### Computed values of mean nearest-neighbour distance, Young's modulus and formation energy for crystals of space group P1

The table lists the mean nearest-neighbour distance, Young's modulus and formation energy of 12 crystals of space group P1, calculated with PET-MAD-S 1.6+D3(BJ) in UPET 0.3.1.

```
crystal         mean nearest-neighbour distance (Å)  Young's modulus (GPa)  formation energy (eV/atom)
Al10GaBN12                                     1.82                 329.16                     -1.5098
MgZn3Si2Ge2N8                                  1.84                 276.07                     -0.8294
ZrZn4SiGeSnN8                                  1.89                 205.32                     -0.6749
Sc5Ga2InN8                                     2.03                 156.40                     -1.4380
AlGa3In2As5P                                   2.45                  91.94                     -0.4367
Al2Ga8Sb6AsP3                                  2.48                  91.35                     -0.3026
Ga6In6Sb9AsP2                                  2.56                  69.07                     -0.2319
Zn2Cd4Te5S                                     2.60                  45.09                     -0.5915
Mg2Ag4Ge2Te5S3                                 2.46                  33.31                     -0.4254
Nb2Br3Cl5                                      2.44                  22.67                     -1.4651
Ti2Br3Cl5                                      2.30                  19.19                     -1.7593
HfTiBr5Cl3                                     2.41                  18.36                     -1.8098
```

- With -0.2319 eV/atom, Ga6In6Sb9AsP2 has the highest formation energy of all, while the formation energy of HfTiBr5Cl3, -1.8098 eV/atom, is the lowest in the table.
- Crystals with a larger mean nearest-neighbour distance tend to have a higher formation energy as well, though not without exception.
- Compare HfTiBr5Cl3 and MgZn3Si2Ge2N8: the first has the larger mean nearest-neighbour distance, 2.41 Å against 1.84 Å, but its formation energy is lower, -1.8098 eV/atom against -0.8294 eV/atom.
- A mean formation energy of -1.6781 eV/atom is found for the 3 crystals that contain chlorine, compared with -0.7156 eV/atom for the rest.
- Although the mean nearest-neighbour distance of AlGa3In2As5P (2.45 Å) is close to that of Nb2Br3Cl5 (2.44 Å), their formation energies differ clearly, at -0.4367 eV/atom and -1.4651 eV/atom.